**Crystals of space group Pmm2: density, band gap and mean nearest-neighbour distance**

The table below lists the density, band gap and mean nearest-neighbour distance of 9 crystals of space group Pmm2, calculated with PBEsol in Quantum ESPRESSO.

```
crystal      density (g/cm³)  band gap (eV)  mean nearest-neighbour distance (Å)
CaZnSO                   3.8          1.847                                2.254
Al3Ga3As2P4              3.7          1.220                                2.383
Sr2ZrTiO6                5.2          2.546                                2.073
NbCd2SbAs4               5.6          0.000                                2.547
ZrTa3Nb2Sn2             11.8          0.000                                2.687
AlIn3SbAs3               5.3          0.000                                2.572
Pb2TeS                   7.8          0.286                                2.964
BaTiTe2H2                6.3          0.241                                2.326
SrHgAsBr                 6.3          0.000                                2.809
```

On the whole, the band gap tended to be smaller where the mean nearest-neighbour distance was larger. Comparing Pb2TeS with NbCd2SbAs4 gave an exception. Pb2TeS had a larger mean nearest-neighbour distance, 2.964 Å against 2.547 Å, and still a band gap that was larger, 0.286 eV against 0.000 eV.